Calculated density of states near the Fermi level and mean nearest-neighbour distance of films that contain silicon

All density of states near the Fermi level and mean nearest-neighbour distance values in the following table come from r2SCAN calculations in VASP. The table covers 15 films that contain silicon.

```
crystal          crystal structure    film  DOS within 0.2 eV of the Fermi level (states/eV per atom)  mean nearest-neighbour distance (Å)
PdPtSi(010)                   Amm2   9.3 Å                                                      0.264                                 2.43
ZrTiSi2Ge2(100)                 C2   8.7 Å                                                      0.443                                 2.57
TiNbSi2Ge2(100)                 C2   6.4 Å                                                      0.511                                 2.57
W2MoSi6(100)                  Fmmm   6.8 Å                                                      0.631                                 2.54
BaSi2(10-11)                P6/mmm  17.3 Å                                                      0.336                                 2.70
TaWSi(010)                    Ima2   6.0 Å                                                      0.841                                 2.50
Ti2SiGe(100)                Pmn2_1   5.5 Å                                                      0.448                                 2.49
NiPtSi2(100)                Pmn2_1   5.2 Å                                                      0.421                                 2.28
YbSi(001)                     Cmcm  11.5 Å                                                      0.192                                 2.72
Si3C(110)                     Imm2   6.5 Å                                                      0.244                                 1.86
WMoSi4(110)                 P4/mmm   4.5 Å                                                      0.577                                 2.52
PdPtSi2(010)                P2_1/m   5.3 Å                                                      0.390                                 2.38
LaSi(001)                     Pnma   9.0 Å                                                      0.781                                 2.78
NbIrSi(001)                   Pnma   3.6 Å                                                      0.863                                 2.43
Co2NiSi6(11-20)              P-3m1   5.6 Å                                                      0.488                                 2.28
```

Mean nearest-neighbour distance does not follow density of states near the Fermi level here in any way I can make out. The highest density of states near the Fermi level in the table belongs to NbIrSi(001) (0.863 states/eV per atom), the lowest to YbSi(001) (0.192 states/eV per atom). A mean density of states near the Fermi level of 0.683 states/eV per atom holds for the 3 crystals that contain tungsten, and one of 0.448 states/eV per atom for all others.